The following table gives calculated values for 9 crystals of space group Imm2: the density and formation energy, obtained with MACE-MPA-0+D3(BJ) in MACE 0.3.16.

| crystal | density (g/cm³) | formation energy (eV/atom) |
|---|---|---|
| TaNbAs2 | 10.36 | -0.644 |
| TaNbP2 | 9.27 | -1.026 |
| TaNbN2 | 11.67 | -1.117 |
| ZnCdSn2O4 | 5.86 | -1.252 |
| ScPb2BiO6 | 8.58 | -1.836 |
| Mg2Zn3O5 | 4.48 | -2.075 |
| Al2SnPbO6 | 7.25 | -2.276 |
| HfTiSn2O8 | 6.83 | -2.668 |
| LaScAl2O6 | 5.37 | -3.479 |

As a tendency, a higher formation energy goes with a higher density. A few crystals may depart from it. An exception can be seen in ZnCdSn2O4 and Al2SnPbO6. With a formation energy of -1.252 eV/atom against -2.276 eV/atom, ZnCdSn2O4 has the higher formation energy, and still its density is lower: 5.86 g/cm³ against 7.25 g/cm³ for Al2SnPbO6.

Among the crystals, 3 contain niobium. Their mean formation energy is -0.929 eV/atom, while the other crystals have a mean of -2.264 eV/atom. Along the series TaNbN2 -1.117 eV/atom, TaNbP2 -1.026 eV/atom, TaNbAs2 -0.644 eV/atom, where one element moves down its group, the formation energy rises at each step. The highest formation energy belongs to TaNbAs2, at -0.644 eV/atom. The lowest formation energy belongs to LaScAl2O6, at -3.479 eV/atom.